## Calculated mean nearest-neighbour distance, maximum zone-centre phonon frequency without LO shift and elastic constant C13 of crystals of space group P3m1

Every value in the table below is a calculated one: GPAW was used with PBE+D3(BJ) to obtain the mean nearest-neighbour distance, maximum zone-centre phonon frequency without LO shift and elastic constant C13 of 8 crystals of space group P3m1.

```
crystal    mean nearest-neighbour distance (Å)  max. phonon at Γ, no LO shift (cm⁻¹)  C13 (GPa)
HfPI                                      2.68                                   306       7.86
Zr2Se3S                                   2.64                                   311      10.01
GaInTeSe                                  2.64                                   255      12.01
Zr2SeS3                                   2.57                                   337       9.80
RhAsI                                     2.56                                   226      37.23
ZrTiSe2S2                                 2.53                                   338      13.03
TiAsCl                                    2.50                                   320      10.96
Al3AsP2                                   2.38                                   443      43.96
```

As a rule, though not without exceptions, the crystals whose mean nearest-neighbour distance is larger have a lower elastic constant C13. RhAsI and TiAsCl are an example that does not fit. Although the mean nearest-neighbour distance of RhAsI is larger (2.56 Å, versus 2.50 Å for TiAsCl), its elastic constant C13 is higher (37.23 GPa, versus 10.96 GPa).